## Band gaps in a set of crystals that contain selenium

Below are the band gaps of 16 crystals that contain selenium. They were calculated with HSE06@PBE. The program was GPAW 26.7.0. All structures had already been relaxed with r2SCAN. This is a different method from the one used for the values. The column for mean atomic mass needs no calculation. It is taken from the chemical formula.

| crystal | structure | mean atomic mass (u) | band gap (eV) |
|---|---|---|---|
| CdSeO4 | Pmn2_1 | 42.56 | 4.1 |
| Mg2SeS | P3m1 | 39.91 | 3.8 |
| CaSe | rock salt | 59.52 | 3.2 |
| SiSe2 | P3_121 | 62.01 | 2.6 |
| K3SbSe4 | R3c | 69.37 | 2.4 |
| MgCd2TeSe2 | Cmc2_1 | 89.11 | 1.4 |
| ZnCd2TeSe2 | P3m1 | 95.96 | 1.3 |
| Zr3HfSe8 | P-4m2 | 90.33 | 1.3 |
| KHgSe | C2/m | 106.22 | 1.2 |
| MgHgSe2 | P6_3mc | 95.71 | 1.1 |
| MgGeSeC | Pmm2 | 46.98 | 0.9 |
| AlGaIn6Se8 | Amm2 | 88.59 | 0.9 |
| Cd4Te2SeS | P3m1 | 101.98 | 0.8 |
| Ge4Sn4Te7Se | Cm | 108.60 | 0.5 |
| TlBiSe2 | R-3m | 142.83 | 0.5 |
| Ge2SnSe3 | Cm | 83.48 | 0.5 |

Of the crystals in the table, 3 contain germanium. For these, the band gap averages 0.6 eV. For the rest, it averages 1.9 eV. The table shows a tendency. The band gap mostly falls as the mean atomic mass grows. KHgSe and Ge2SnSe3 form an exception. KHgSe has the higher mean atomic mass of the two, with 106.22 u against 83.48 u. Its band gap, however, is larger, with 1.2 eV against 0.5 eV.